Outward shift of the neighbours and maximum shift of a host atom in a set of point defects in crystals that contain tellurium

Using UPET 0.3.1 with PET-OMat-S, the outward shift of the neighbours and maximum shift of a host atom of 10 point defects in crystals that contain tellurium were calculated, and they are listed in the following table.

| crystal | crystal structure | defect | mean outward shift of neighbours (Å) | max. shift of a host atom (Å) |
|---|---|---|---|---|
| AlCuTe2 | P-3m1 | Cu-on-Te antisite, cell of 36 atoms | -0.55 | 1.3 |
| Mg3CdTe3Se | Pmm2 | Cd vacancy, cell of 31 atoms | -0.27 | 0.7 |
| MgZn4Te2Se3 | Cm | Zn-on-Te antisite (next to 4 Zn), cell of 30 atoms | -0.13 | 0.8 |
| Sc6GaTe2 | P-62m | Sc vacancy (12-fold site), cell of 26 atoms | -0.11 | 0.9 |
| GeBiTe2 | R-3m | Bi vacancy, cell of 27 atoms | -0.09 | 0.3 |
| Cs2Na2TeS | P4mm | Cs vacancy (14-fold site), cell of 23 atoms | -0.06 | 0.2 |
| Pb4TeS3 | Amm2 | Pb-on-Te antisite, cell of 32 atoms | -0.02 | 0.1 |
| Li4Nb3Mn3Te2O16 | Cm | Mn-on-Li antisite (site 4 of 4), cell of 28 atoms | 0.01 | 0.1 |
| Pt3Te4Se2 | Cm | Se vacancy (site 2 of 2), cell of 26 atoms | 0.10 | 0.2 |
| ZnCdTe2 | R3m | Cd-on-Te antisite (next to 1 Cd and 3 Zn), cell of 28 atoms | 0.11 | 0.2 |

As a tendency, the outward shift of the neighbours decreases as the maximum shift of a host atom increases, so crystals with a larger maximum shift of a host atom mostly show a smaller outward shift of the neighbours. Compared with the Pb-on-Te antisite in Pb4TeS3, the Cd-on-Te antisite in ZnCdTe2 has a larger maximum shift of a host atom (0.2 Å against 0.1 Å) but a larger outward shift of the neighbours (0.11 Å against -0.02 Å), which runs against the trend. Another exception is found for the Sc vacancy in Sc6GaTe2. With 0.9 Å, its maximum shift of a host atom is larger than the 0.7 Å of the Cd vacancy in Mg3CdTe3Se, but its outward shift of the neighbours (-0.11 Å) is larger than that of the Cd vacancy in Mg3CdTe3Se (-0.27 Å).